Calculations with VASP at the LDA level furnish the minimum direct gaps of the 19 crystals that contain scandium collected in the following table. Structural relaxation had been carried out in advance with r2SCAN. The mean atomic mass is not a result of the calculations but follows directly from the chemical formula.

```
crystal             mean atomic mass (u)  minimum direct gap (eV)
LaYSc2O6 (P4/mmm)                   41.4                      2.5
ScGaCu2O4 (Imm2)                    38.2                      1.5
ScAlN2 (P3m1)                       25.0                      2.7
YScTa2O8 (P2)                       52.0                      4.1
ScCuTe2 (I-42d)                     90.9                      1.1
ScNbO4 (P-4m2)                      33.6                      2.1
KScHf2O6 (Amm2)                     53.7                      3.6
Sc2GeTe4 (I-4m2)                    96.1                      0.2
ScCN (C2/m)                         23.7                      1.2
Sc3InN4 (P2_1/m)                    38.2                      0.8
ScTaO4 (Cmc2_1)                     48.3                      3.5
Sc2TiSnO7 (Cm)                      33.5                      4.2
YScAlN3 (Cm)                        33.8                      0.8
YScAl2O6 (P-3m1)                    28.4                      4.2
SrSc2TiO6 (P4/mmm)                  32.1                      0.2
ScIn2N3 (Cmc2_1)                    52.8                      1.7
NaScSe2O6 (Pnma)                    32.2                      3.8
ScInO3 (R-3)                        41.6                      3.3
ScInW2O8 (P-3m1)                    54.6                      3.4
```

A similar mean atomic mass does not guarantee a similar minimum direct gap: Sc2TiSnO7 (33.5 u) and YScAlN3 (33.8 u) have minimum direct gaps of 4.2 eV and 0.8 eV respectively. No evident connection between the mean atomic mass and the minimum direct gap emerges from these values. A mean minimum direct gap of 3.0 eV is found for the 12 crystals that contain oxygen, and one of 1.2 eV for the remaining crystals.